# Table of band gaps for crystals that contain antimony

I calculated band gaps for 17 crystals that contain antimony with G0W0@PBEsol, using VASP. The results are collected in the table below. The geometries had been relaxed with PBE before I ran these calculations. The column with the mean atomic mass comes from the formulas, not from the calculations.

```
crystal     structure  mean atomic mass (u)  band gap (eV)
Zr2Co2BiSb        R3m                105.18           1.18
InAlSb2         P-4m2                 96.33           0.79
Al2InSb3         Imm2                 89.01           1.18
AlGa2Sb3         Imm2                 88.62           0.78
Al3InSb4         Pmm2                 85.35           1.22
Zr2Co2SbAs        R3m                 82.83           1.30
AlInSbP          Pmm2                 73.63           0.59
Na3SbSe4        I-43m                 63.33           2.07
Na3SbSe3S         R3m                 57.46           2.29
Al4SbAs3         Amm2                 56.81           1.42
B2SbAs          P-4m2                 54.58           1.35
B2SbAs           P3m1                 54.58           1.13
Ca2Li2SbAs       P4mm                 48.45           1.59
Na3SbSeS3         R3m                 45.74           3.02
Na3Li3Sb2        P3m1                 41.66           1.48
Na3SbS4         I-43m                 39.87           3.29
Li3Sb           Fm-3m                 35.65           1.31
```

Crystals with a larger band gap mostly have a lower mean atomic mass. This does not hold for Na3SbSe3S and Li3Sb. Although Na3SbSe3S has the larger band gap (2.29 eV against 1.31 eV), its mean atomic mass of 57.46 u is higher than that of Li3Sb, 35.65 u.

Likewise, Zr2Co2BiSb does not follow the tendency when compared with AlInSbP. With 1.18 eV it has the larger band gap (against 0.59 eV for AlInSbP), while its mean atomic mass is higher than that of AlInSbP, at 105.18 u versus 73.63 u. With band gaps of 1.30 eV and 1.31 eV, Zr2Co2SbAs and Li3Sb are nearly alike in this respect, but not in mean atomic mass, which is 82.83 u and 35.65 u. The largest band gap in the table belongs to Na3SbS4 (3.29 eV), the smallest to AlInSbP (0.59 eV).